Calculated density, elastic constant C44 and elastic constant C12 for crystals of three elements

This table holds density, elastic constant C44 and elastic constant C12 of 13 crystals of three elements, each computed with PET-OMat-S using UPET.

<table>
<tr><th>crystal</th><th>structure</th><th>density (g/cm³)</th><th>C44 (GPa)</th><th>C12 (GPa)</th></tr>
<tr><td>Ni2PdPt</td><td>R-3m</td><td>13.0</td><td>74.66</td><td>146.18</td></tr>
<tr><td>GaAuPd2</td><td>P4_2/mmc</td><td>12.5</td><td>56.43</td><td>149.36</td></tr>
<tr><td>NiAgRu2</td><td>R-3m</td><td>10.9</td><td>63.76</td><td>158.10</td></tr>
<tr><td>GaAuTe2</td><td>R-3m</td><td>8.6</td><td>32.24</td><td>35.76</td></tr>
<tr><td>Al3Cu2Pt</td><td>P4/mmm</td><td>8.0</td><td>76.11</td><td>130.77</td></tr>
<tr><td>Pb7Se3S4</td><td>R-3m</td><td>7.6</td><td>38.59</td><td>26.62</td></tr>
<tr><td>GdYAs2</td><td>R-3m</td><td>6.5</td><td>58.19</td><td>35.37</td></tr>
<tr><td>Re2MoO9</td><td>P4/mmm</td><td>6.2</td><td>73.83</td><td>44.76</td></tr>
<tr><td>Ti2PdSi2</td><td>P4/mbm</td><td>5.8</td><td>109.39</td><td>97.20</td></tr>
<tr><td>Cr2CdS4</td><td>spinel</td><td>4.2</td><td>33.57</td><td>67.56</td></tr>
<tr><td>TiNbAl6</td><td>P4/mmm</td><td>3.9</td><td>90.03</td><td>82.82</td></tr>
<tr><td>Na5BrCl4</td><td>I4/mmm</td><td>2.3</td><td>11.89</td><td>14.91</td></tr>
<tr><td>VPO4</td><td>I-4</td><td>2.2</td><td>5.32</td><td>-6.01</td></tr>
</table>

Of all entries, NiAgRu2 has the highest elastic constant C12 at 158.10 GPa, while VPO4 has the lowest at -6.01 GPa. In most cases a higher elastic constant C12 comes with a higher density.

The comparison between TiNbAl6 and Pb7Se3S4 breaks the pattern. The elastic constant C12 is 82.82 GPa for TiNbAl6 and 26.62 GPa for Pb7Se3S4, but the density of TiNbAl6, 3.9 g/cm³, is lower than the 7.6 g/cm³ found for Pb7Se3S4. Mean elastic constant C12: 130.91 GPa for the 3 crystals that contain palladium, 59.07 GPa for the rest.